The table summarizes PBEsol results from VASP 6.6.1 for the work function and mean nearest-neighbour distance of 15 films that contain germanium.

| crystal | crystal structure | film | work function (eV) | mean nearest-neighbour distance (Å) |
|---|---|---|---|---|
| WSiGe(110) | P4/mmm | 9.2 Å | 4.501 | 2.549 |
| ZrGeSb(100) | P4/nmm | 9.5 Å | 4.146 | 2.793 |
| FeGe2(101) | I4/mcm | 9.4 Å | 4.509 | 2.425 |
| MgGeTeO2(100) | – | 11 Å, Te at the surface | 4.795 | 2.068 |
| IrGe(001) | Pnma | 6.3 Å | 4.826 | 2.449 |
| TaSiGe(0001) | P3_212 | 6.7 Å | 4.320 | 2.617 |
| Ti5Al2Ge8(010) | – | 11 Å, Al at the surface | 4.467 | 2.588 |
| TiSiGe(100) | C2/m | 6.9 Å | 4.250 | 2.552 |
| MgGeSeO2(100) | – | 11 Å, Se at the surface | 4.376 | 1.976 |
| VGe2Sb(11-20) | R3m | 5.4 Å | 4.278 | 2.510 |
| NbGe2(0001) | P6_222 | 6.8 Å | 4.232 | 2.669 |
| ScAgGe(10-10) | P-62m | 15.7 Å | 4.316 | 2.670 |
| Pd2Ge(10-10) | P-62m | 5.8 Å | 4.744 | 2.480 |
| Pd2SiGe(100) | Pmn2_1 | 3.5 Å | 4.772 | 2.328 |
| TiTaGe2(010) | Amm2 | 4.5 Å | 3.624 | 2.590 |

In this set the mean nearest-neighbour distance and the work function pull in opposite directions: where the mean nearest-neighbour distance is larger, the work function is mostly smaller. Still, there are departures from the trend, such as IrGe(001) and MgGeSeO2(100). Here IrGe(001) has the larger mean nearest-neighbour distance, at 2.449 Å against 1.976 Å, while its work function is larger, at 4.826 eV against 4.376 eV. At one end of the range sits ZrGeSb(100), with a mean nearest-neighbour distance of 2.793 Å. At the other end is MgGeSeO2(100), with 1.976 Å.